I calculated the mean nearest-neighbour distance and density of 14 crystals of four elements with PBE in ABINIT, and the results are in the table below. I added the mean atomic mass for comparison. It comes from the formula, not from the calculations. Keep in mind that volumes from PBE are usually slightly larger than measured, so the densities here are likely a bit too low. One limitation is that calculations of this kind can't tell whether all these crystals can be made. Some of them have only been described on paper.

```json
[
  {"crystal": "Cs2SnPbI6 (P4/mmm)", "mean nearest-neighbour distance (Å)": 3.4243, "density (g/cm³)": 4.37, "mean atomic mass (u)": 135.3},
  {"crystal": "HfVMnOs (F-43m)", "mean nearest-neighbour distance (Å)": 2.6760, "density (g/cm³)": 13.36, "mean atomic mass (u)": 118.7},
  {"crystal": "Cs2Au2IBr5 (Fmm2)", "mean nearest-neighbour distance (Å)": 2.8267, "density (g/cm³)": 5.08, "mean atomic mass (u)": 118.6},
  {"crystal": "AlGaInSb3 (P3m1)", "mean nearest-neighbour distance (Å)": 2.7191, "density (g/cm³)": 4.95, "mean atomic mass (u)": 96.1},
  {"crystal": "CeCuSnH (P-3m1)", "mean nearest-neighbour distance (Å)": 2.1901, "density (g/cm³)": 7.46, "mean atomic mass (u)": 80.8},
  {"crystal": "GaIn3As2P2 (Cm)", "mean nearest-neighbour distance (Å)": 2.5227, "density (g/cm³)": 4.91, "mean atomic mass (u)": 78.2},
  {"crystal": "TiWPC (P-6m2)", "mean nearest-neighbour distance (Å)": 2.2510, "density (g/cm³)": 9.07, "mean atomic mass (u)": 68.7},
  {"crystal": "AlGaSbN (P-6m2)", "mean nearest-neighbour distance (Å)": 2.3940, "density (g/cm³)": 4.60, "mean atomic mass (u)": 58.1},
  {"crystal": "Sr2ZrTiO6 (P4mm)", "mean nearest-neighbour distance (Å)": 2.1088, "density (g/cm³)": 5.03, "mean atomic mass (u)": 41.0},
  {"crystal": "LiZr2SbO6 (P4/mmm)", "mean nearest-neighbour distance (Å)": 2.2209, "density (g/cm³)": 4.83, "mean atomic mass (u)": 40.7},
  {"crystal": "Y2Sc3GaN6 (C2/m)", "mean nearest-neighbour distance (Å)": 2.2471, "density (g/cm³)": 5.21, "mean atomic mass (u)": 38.9},
  {"crystal": "ZrHfSi2O8 (I-4)", "mean nearest-neighbour distance (Å)": 1.7444, "density (g/cm³)": 6.29, "mean atomic mass (u)": 37.8},
  {"crystal": "LiZr2AsO6 (P4/mmm)", "mean nearest-neighbour distance (Å)": 2.2063, "density (g/cm³)": 4.33, "mean atomic mass (u)": 36.0},
  {"crystal": "Na2LiScF6 (Fm-3m)", "mean nearest-neighbour distance (Å)": 2.1705, "density (g/cm³)": 2.73, "mean atomic mass (u)": 21.2}
]
```

Looking down the columns, the crystals with the higher mean atomic mass usually also have the larger mean nearest-neighbour distance. Compare CeCuSnH and AlGaSbN: the mean atomic mass is higher for CeCuSnH (80.8 u, against 58.1 u), but the mean nearest-neighbour distance is smaller (2.1901 Å, against 2.3940 Å). Cs2SnPbI6 has the largest mean nearest-neighbour distance in the table, 3.4243 Å, and ZrHfSi2O8 the smallest, 1.7444 Å.